## Calculated volume per atom, density and density of states near the Fermi level of crystals that contain bromine

Here we look at 19 crystals that contain bromine. Their volume per atom, density and density of states near the Fermi level, given in the table, come from calculations with LDA carried out in CP2K. The mean atomic mass is fixed by the formula, so it is not among the calculated results.

```
crystal      structure  volume per atom (Å³)  density (g/cm³)  mean atomic mass (u)  DOS within 0.2 eV of the Fermi level (states/eV per atom)
MoBiBr           P-6m2                 22.65             9.40                128.28                                                      1.108
MoSbBr           P-6m2                 21.42             7.69                 99.20                                                      1.034
Cu2IBr3          P-6m2                 25.96             5.26                 82.28                                                      0.985
Ni2BrN           P-4m2                 14.12             6.21                 52.82                                                      0.681
NiSBr             Pmmn                 18.91             4.99                 56.89                                                      0.595
BrN2O             R-3m                 13.54             3.80                 30.98                                                      0.537
Ti2As3P2Br3         Cm                 21.24             4.86                 62.22                                                      0.529
Mn2SbBr            R3m                 21.23             6.09                 77.89                                                      0.497
TiBrO             Pmmn                 16.90             4.71                 47.92                                                      0.487
Cr2BiIBr2         Pmm2                 25.81             6.43                 99.95                                                      0.474
ZrMoPBr           Pmm2                 18.65             6.63                 74.51                                                      0.469
Cr2AsIBr2         Pmm2                 23.71             5.43                 77.60                                                      0.319
MgCuPBr            R3m                 19.50             4.23                 49.68                                                      0.292
CoSBr             Pmmn                 18.46             5.12                 56.97                                                      0.271
Hg2SbBr            R3m                 33.66             7.44                150.71                                                      0.176
Zn2PBr           P-6m2                 21.05             4.76                 60.41                                                      0.153
GaCBr            P-3m1                 16.25             5.51                 53.88                                                      0.135
Hg2PBr             R3m                 28.14             7.55                128.01                                                      0.131
CuSbBr2F2         P4mm                 18.74             5.66                 63.85                                                      0.116
```

Broadly speaking, the crystals with a higher mean atomic mass are also those with a larger volume per atom, though the link is a tendency rather than a rule. CoSBr and MgCuPBr go against this tendency. CoSBr has the higher mean atomic mass (56.97 u against 49.68 u), yet its volume per atom is smaller: 18.46 Å³ against 19.50 Å³. Averaging the volume per atom over the 3 crystals that contain iodine gives 25.16 Å³, compared with 20.28 Å³ for the rest.